### Calculated density of states near the Fermi level and distance to the site's neighbours of point defects in crystals that contain molybdenum

In the following table I have gathered the density of states near the Fermi level and distance to the site's neighbours of 12 point defects in crystals that contain molybdenum, which were obtained from r2SCAN calculations carried out in GPAW.

```
crystal	crystal structure	defect	DOS within 0.4 eV of the Fermi level (states/eV per atom)	mean distance to neighbours (Å)
CrW2MoC4	Pmm2	25% Re	0.192	2.1742
HfNb2Mo3N6	P-6m2	16.7% C	0.378	2.1780
TaMoN2	P6_3/mmc	25% O	0.259	2.3291
AlMoB	Cmcm	25% Ga	0.210	2.3434
TiMo3CN3	P3m1	16.7% B	0.457	2.3435
MoB2	P6/mmm	25% Nb	0.427	2.4194
ZrMo2	cubic Laves	25% Nb	0.740	2.7248
Ru6WMo	P-6m2	16.7% Ag	0.743	2.7423
NbMo2	P-3m1	25% Ta	0.549	2.7777
Cu2Ru3Mo	P-6m2	16.7% Au	0.936	2.7920
NbMoGe4	Pmc2_1	12.5% Sn	0.378	2.9150
MoSi	P2_13	25% Bi	0.565	2.9672
```

Of all the crystals in the table, MoSi with 25% Bi has the largest distance to the site's neighbours at 2.9672 Å, while CrW2MoC4 with 25% Re has the smallest distance to the site's neighbours at 2.1742 Å. There is a tendency in the table for a higher density of states near the Fermi level to go together with a larger distance to the site's neighbours, even if not every crystal fits it. One exception can be seen when comparing ZrMo2 with 25% Nb with NbMoGe4 with 12.5% Sn. Although ZrMo2 with 25% Nb has the higher density of states near the Fermi level (0.740 states/eV per atom against 0.378 states/eV per atom), its distance to the site's neighbours of 2.7248 Å is smaller than that of NbMoGe4 with 12.5% Sn, which is 2.9150 Å.